For 10 crystals that contain phosphorus, the mean nearest-neighbour distance and density below were computed with GFN1-xTB using tblite. The mean atomic mass is not a calculated result but follows from the formula.

```
crystal         structure  mean nearest-neighbour distance (Å)  density (g/cm³)  mean atomic mass (u)
In12Bi2SbAs3P6         P1                               2.6379            5.425                  97.0
Ga4As3P               R3m                               2.4738            4.703                  66.8
AlGa4As3P2            R3m                               2.4367            4.293                  59.3
Al3Ga2As4P          I-4m2                               2.4246            4.082                  55.1
AlInP2              P-4m2                               2.4389            3.562                  50.9
Al2GaInAsP3          Pmm2                               2.4113            3.712                  50.8
Al5GaAs3P2N            Cm                               2.2578            3.482                  42.1
Al7As3P4              R3m                               2.3872            2.972                  38.4
Al2GaBP4               Pm                               2.2402            2.791                  32.3
GaB5PN5                Cm                               1.5311            2.499                  18.7
```

In most pairs of crystals, the one with the higher mean atomic mass also has the larger mean nearest-neighbour distance. AlGa4As3P2 goes against this: its mean atomic mass is higher than that of AlInP2 (59.3 u against 50.9 u), yet its mean nearest-neighbour distance is smaller (2.4367 Å against 2.4389 Å). In12Bi2SbAs3P6 has the largest mean nearest-neighbour distance in the table, 2.6379 Å, and GaB5PN5 the smallest, 1.5311 Å.